# A look at the maximum gap near the Fermi level and maximum atomic spin moment of point defects in crystals that contain nitrogen

Using VASP and HSE06, I worked out the maximum gap near the Fermi level and maximum atomic spin moment of 12 point defects in crystals that contain nitrogen. The results are gathered in the table. All structures were first relaxed with PBEsol, and the calculations start from those.

```
crystal,crystal structure,defect,max. gap near the Fermi level (eV),max. spin moment of an atom (μB)
Si5GeN8,I-4,"Ga-doped, cell of 28 atoms",4.4,0.09
Th2SeN2,I4/mmm,"As-doped, cell of 25 atoms",1.7,0.29
Ga3InN4,P3m1,"Ga vacancy (site 2 of 3), cell of 31 atoms",1.3,0.53
BN,wurtzite,"N vacancy, +1.5% biaxial strain in the (0001) plane, cell of 35 atoms",3.7,0.15
LiCSN,P6_3mc,"Zn-doped, cell of 32 atoms",3.4,0.31
Si3N4,P6_3/m,"N vacancy (site 2 of 2), cell of 27 atoms",3.0,0.11
AlN,zinc blende,"Al vacancy, cell of 31 atoms",2.2,0.47
LiH2N,I-4,"Li vacancy (14-fold site), cell of 31 atoms",3.6,0.20
NiCN2,Cmcm,"C-on-N antisite, cell of 32 atoms",1.7,1.57
Si2GeN4,Pm,"Al-doped, cell of 28 atoms",4.4,0.26
Si3Ge3N8,R3,"Ge vacancy, cell of 27 atoms",2.2,0.58
Al3NO3,R-3m,"N interstitial, cell of 29 atoms",2.9,0.49
```

Crystals with a larger maximum atomic spin moment mostly turn out to have a smaller maximum gap near the Fermi level. The tendency does not hold for Al-doped Si2GeN4 compared with the N vacancy in Si3N4. Although the maximum atomic spin moment of Al-doped Si2GeN4 is larger (0.26 μB against 0.11 μB), its maximum gap near the Fermi level, 4.4 eV, is larger than the 3.0 eV of the N vacancy in Si3N4. If I separate the 3 crystals that contain germanium from the others, their mean maximum gap near the Fermi level comes to 3.7 eV, compared with 2.6 eV.